Below are 11 films that contain platinum with their surface energy, density of states near the Fermi level and work function. Each value was computed in SIESTA at the PBE level.

| crystal | crystal structure | film | surface energy (J/m²) | DOS within 0.2 eV of the Fermi level (states/eV per atom) | work function (eV) |
|---|---|---|---|---|---|
| PtRhO4(010) | Cmmm | 9.7 Å | 0.97 | 0.6 | 6.469 |
| Fe3CoNiPt(010) | Amm2 | 7.4 Å | 2.55 | 1.1 | 4.273 |
| AuPtSn2(11-20) | P-3m1 | 6.4 Å | 0.89 | 0.6 | 4.182 |
| AuPt(101) | P4/mmm | 9.1 Å | 1.56 | 1.0 | 5.016 |
| Ni2PdPt(110) | Pmmm | 4.3 Å | 1.86 | 1.8 | 5.062 |
| Pt2Ir(001) | Immm | 8.3 Å | 2.28 | 2.0 | 5.225 |
| PtIrGe2(010) | Pmc2_1 | 18.8 Å | 1.75 | 0.2 | 4.556 |
| PdPtSi4(11-20) | R-3m | 4.4 Å | 0.94 | 0.6 | 4.485 |
| TiAl2CoPt2(010) | Amm2 | 3.9 Å | 1.91 | 0.7 | 3.611 |
| NiPt(110) | P4/mmm | 15.4 Å | 2.30 | 1.5 | 4.962 |
| Fe2NiPt3(001) | P2/m | 6.6 Å | 2.06 | 1.1 | 4.926 |

In most cases, where the density of states near the Fermi level is higher, the surface energy is higher. Compare Ni2PdPt(110) and Fe3CoNiPt(010). Ni2PdPt(110) has the higher density of states near the Fermi level, 1.8 states/eV per atom against 1.1 states/eV per atom. Its surface energy, 1.86 J/m², is still lower than the 2.55 J/m² of Fe3CoNiPt(010). PtRhO4(010) and PtIrGe2(010) are another exception. PtRhO4(010) has the higher density of states near the Fermi level, 0.6 states/eV per atom against 0.2 states/eV per atom. Yet its surface energy is lower, 0.97 J/m² against 1.75 J/m². Top of the range in density of states near the Fermi level: Pt2Ir(001), 2.0 states/eV per atom. Bottom: PtIrGe2(010), 0.2 states/eV per atom.